Each row is one of 9 crystals with the Heusler structure, and the columns give its elastic constant C11, Young's modulus, transverse speed of sound and lattice parameter a as calculated with PBEsol using VASP.

```
crystal  C11 (GPa)  Young's modulus (GPa)  transverse speed of sound (km/s)  a (Å)
Ga2RhRu      362.9                 274.15                             3.149  5.978
GaFeCo2      285.3                 254.27                             3.286  5.636
CoRu2Sn      279.6                 196.55                             2.567  6.111
ZrGaCo2      263.2                 202.47                             2.979  5.978
VCo2Sn       248.5                 187.95                             2.770  5.935
LiAl2Pt      178.0                 175.96                             2.980  6.037
LiAg2Si      116.4                 102.30                             2.340  6.172
LaTlHg2       69.1                  40.18                             1.094  7.427
Li2TlPb       43.6                  36.01                             1.268  6.940
```

The highest transverse speed of sound in the table belongs to GaFeCo2 (3.286 km/s), the lowest to LaTlHg2 (1.094 km/s). Where the transverse speed of sound is higher, the lattice parameter a is usually smaller. One pair that goes against it is LiAl2Pt (transverse speed of sound 2.980 km/s, lattice parameter a 6.037 Å) and VCo2Sn (transverse speed of sound 2.770 km/s, lattice parameter a 5.935 Å). LiAl2Pt has the higher transverse speed of sound, yet its lattice parameter a is larger.